For 10 films that contain arsenic, we calculated the minimum direct gap and ionisation energy with PBEsol, using SIESTA 5.4.2. The results are collected in the table below. The crystal structures had been relaxed with r2SCAN before these calculations.

| crystal | crystal structure | film | minimum direct gap (eV) | ionisation energy (eV) |
|---|---|---|---|---|
| AlAs(110) | zinc blende | 8.0 Å | 1.677 | 5.3 |
| AlGa2As2P(010) | Cm | 5.9 Å | 0.703 | 5.3 |
| AlGaAsP(010) | Cm | 11.8 Å | 1.548 | 5.2 |
| KAsF6(11-20) | R-3 | 3.7 Å | 5.795 | 9.1 |
| Ga2In3Sb2As3(11-20) | R3m | 8.6 Å | 0.902 | 4.7 |
| BaHfAs2(11-20) | R-3m | 8.0 Å | 0.313 | 3.1 |
| Ga4BSb2As3(11-20) | R3m | 4.0 Å | 1.550 | 5.1 |
| GaInAsN(11-20) | P3m1 | 7.5 Å | 0.642 | 5.1 |
| Ga3AlAs4(11-20) | P3m1 | 6.0 Å | 0.974 | 5.4 |
| AlGaInAs3(11-20) | P3m1 | 6.2 Å | 0.633 | 5.1 |

Looking at the ionisation energy, the largest value belongs to KAsF6(11-20) (9.1 eV) and the smallest to BaHfAs2(11-20) (3.1 eV). The ionisation energy and the minimum direct gap largely go together in this set: a higher ionisation energy usually comes with a larger minimum direct gap. The trend does not hold for AlGa2As2P(010) and Ga4BSb2As3(11-20). Although the ionisation energy of AlGa2As2P(010) is higher (5.3 eV versus 5.1 eV), its minimum direct gap (0.703 eV) is smaller than that of Ga4BSb2As3(11-20) (1.550 eV).